## Calculated Poisson's ratio, shear modulus and effective electron mass for crystals of space group Cm that contain nitrogen

Calculations with PBEsol in VASP provide the Poisson's ratio, shear modulus and effective electron mass of 17 crystals of space group Cm that contain nitrogen, which are given in the table below.

```
crystal,Poisson's ratio,shear modulus (GPa),electron mass (mₑ)
YScC3N6,0.31,49.4,0.881
Al2GaB3N6,0.26,140.8,0.597
CuAg2SeC3S2N3,0.39,9.1,0.516
CuAg2Se2C3SN3,0.38,9.0,0.503
AlInB3N5,0.25,156.1,0.494
AlB3N4,0.21,221.0,0.470
B6PN5,0.14,295.8,0.432
Sc2AlGaN4,0.24,137.0,0.384
GaBAsN,0.23,94.8,0.377
Y2ScInN4,0.25,104.5,0.366
As2PN5,0.20,80.3,0.327
YAl2GaN4,0.34,56.9,0.242
Al3InN4,0.28,94.5,0.237
Ga3AlN4,0.26,110.3,0.207
ScAlIn2N4,0.25,116.2,0.191
YAlGaInN4,0.34,50.4,0.188
AlGa2P2N,0.26,59.8,0.127
```

The Poisson's ratio is highest for CuAg2SeC3S2N3, at 0.39, and lowest for B6PN5, at 0.14. In general, a higher shear modulus goes together with a lower Poisson's ratio. Al2GaB3N6 and As2PN5 form an exception: with shear modulus values of 140.8 GPa and 80.3 GPa, the Poisson's ratio of Al2GaB3N6 (0.26) is higher than that of As2PN5 (0.20).